Below are calculated values of densities of states near the Fermi level for 10 crystals of space group C2/m. The calculations used AM05 in SIESTA 5.4.2. Before these calculations, each structure had been relaxed with PBE. The mean atomic mass is given for reference. It follows from the formula alone.

| crystal | DOS within 0.2 eV of the Fermi level (states/eV per atom) | mean atomic mass (u) |
|---|---|---|
| Zn4Cu | 0.174 | 65.01 |
| AlCu | 0.212 | 45.26 |
| Hf2TaNbC4 | 0.298 | 84.86 |
| ZrTiNb2N4 | 0.336 | 47.62 |
| Ta2Nb4C3 | 0.345 | 85.51 |
| Y2AlGe2Sn | 0.404 | 78.13 |
| InSn | 0.455 | 116.76 |
| Al4Ni3 | 0.507 | 40.57 |
| Ni2Cu5 | 0.604 | 62.16 |
| Ni3Au2Sn2 | 0.685 | 115.35 |

The mean atomic mass and the density of states near the Fermi level show no clear relation in this table.